We calculated the volume per atom and maximum atomic spin moment of 8 crystals of space group Pnna with PBE+U. The calculations used VASP. The table gives the results. Mean atomic masses are taken from the formula alone.

```
crystal   mean atomic mass (u)  volume per atom (Å³)  max. spin moment of an atom (μB)
CrCuAgO3                  45.2                  11.6                              2.95
SrEuSn3                  119.1                  34.8                              6.75
MnCuAgO3                  45.7                  12.1                              3.97
VCuAgO3                   45.1                  11.5                              1.26
CrAg2O3                   52.6                  12.6                              2.91
EuZnCl4                   59.9                  26.9                              6.74
SrGdBi3                  174.4                  33.8                              6.94
ZrVO4                     34.4                  10.7                              1.02
```

Maximum atomic spin moment and mean atomic mass mostly rise together. A larger maximum atomic spin moment usually comes with a higher mean atomic mass. CrCuAgO3 and CrAg2O3 go against this trend. The maximum atomic spin moment of CrCuAgO3 is larger (2.95 μB against 2.91 μB). Yet its mean atomic mass is lower: 45.2 u against 52.6 u.

The results do not establish that all these crystals can be prepared. A number of them are known only in theory.